Mean nearest-neighbour distance and minimum optical phonon frequency for a set of crystals that contain indium

Calculated with PBE+D3 in CP2K, the mean nearest-neighbour distance and minimum optical phonon frequency of 12 crystals that contain indium are collected in the table below.

| crystal | structure | mean nearest-neighbour distance (Å) | min. optical phonon at Γ (cm⁻¹) |
|---|---|---|---|
| AlGaIn2Sb4 | P-4m2 | 2.740 | −118 |
| GaIn2As3 | Imm2 | 2.544 | −64 |
| GaInSe2 | P6_3mc | 2.584 | −61 |
| Cs2InCuBr6 | Fm-3m | 2.922 | −60 |
| GaInSe2 | P-6m2 | 2.569 | −42 |
| GaInTe2 | P-6m2 | 2.704 | 30 |
| AlIn3As3N | P3m1 | 2.376 | 31 |
| GaInTeSe | P-6m2 | 2.625 | 31 |
| In2AsP | P3m1 | 2.599 | 37 |
| In2SbAs | P-4m2 | 2.734 | 41 |
| GaInTeSe | R3m | 2.652 | 55 |
| Al3InP4 | P-43m | 2.402 | 97 |

The largest mean nearest-neighbour distance in the table belongs to Cs2InCuBr6 (2.922 Å), the smallest to AlIn3As3N (2.376 Å). Minimum optical phonon frequency and mean nearest-neighbour distance do not appear to be related in any clear way here. Per the usual convention, the table gives imaginary phonon frequencies as negative numbers. Should any appear for a structure, that structure is unstable in the form listed.